The table below lists the work function and density of states near the Fermi level of 9 films with (001) faces, calculated with PBE in GPAW. Atomic positions and cells were taken from a prior relaxation with PBEsol.

| crystal | crystal structure | film | work function (eV) | DOS within 0.2 eV of the Fermi level (states/eV per atom) |
|---|---|---|---|---|
| HfN(001) | rock salt | 13.6 Å | 2.23 | 0.28 |
| ZnPt(001) | P2_13 | 7.3 Å | 4.89 | 0.37 |
| MnAu2(001) | I4/mmm | 17.2 Å | 4.66 | 0.42 |
| ZrSi2(001) | Fddd | 8.9 Å | 3.32 | 0.55 |
| Al2CoNi(001) | P2_1 | 13.7 Å | 4.46 | 0.69 |
| LiCoAs(001) | P4/nmm | 6.1 Å | 2.95 | 0.76 |
| VS(001) | Pnma | 11.4 Å | 4.44 | 0.84 |
| MoSi2(001) | I4/mmm | 3.9 Å | 4.38 | 1.13 |
| TiAl2(001) | Cmcm | 3.8 Å | 4.05 | 1.29 |

The density of states near the Fermi level and the work function show no clear relation in this table. Of the crystals in the table, TiAl2(001) has the highest density of states near the Fermi level, at 1.29 states/eV per atom, and HfN(001) has the lowest, at 0.28 states/eV per atom.